This table contains 18 crystals that contain selenium and their elastic constant C13, mean nearest-neighbour distance and elastic constant C12, each calculated with PET-OMat-S in UPET.

```
crystal      structure  C13 (GPa)  mean nearest-neighbour distance (Å)  C12 (GPa)
Ni3SeO6             R3       91.9                                 1.90        120
Cu2AuAsSe4       P-42m       52.5                                 2.45         54
MnCdTeSe          P3m1       44.2                                 2.83         41
InAgSe2         P4/nmm       41.4                                 2.76         43
Hg5Se3S2         I-4m2       37.6                                 2.65         22
Zn8Se3S5          P3m1       35.0                                 2.38         46
BaAg2Se2        I4/mmm       33.8                                 2.93         25
Mg2HgSeS2         P3m1       33.3                                 2.52         39
MgZn4Se4S          R3m       31.3                                 2.46         37
In4CdP4Se          R3m       30.6                                 2.58         36
Mg4P2Se         P4/mmm       24.1                                 2.63         21
Zn5HgTe4Se2       P3m1       23.9                                 2.60         33
ZnPbTeSe          P3m1       23.4                                 2.68         22
ZnBePbSe3         P3m1       23.3                                 2.45         30
MgGa2Se4         I-42m       21.6                                 2.48         37
HfSeS              R3m       21.5                                 2.60         26
TaNbSe8           P422       17.2                                 2.61         28
KLiSe           P4/nmm       15.6                                 2.89         10
```

Of the crystals listed, Ni3SeO6 has the highest elastic constant C12 (120 GPa) and KLiSe the lowest elastic constant C12 (10 GPa). Where the elastic constant C12 is higher, the elastic constant C13 is usually higher as well. MgGa2Se4 and Hg5Se3S2 run against this tendency: MgGa2Se4 has the higher elastic constant C12 (37 GPa against 22 GPa), yet its elastic constant C13 is lower (21.6 GPa against 37.6 GPa).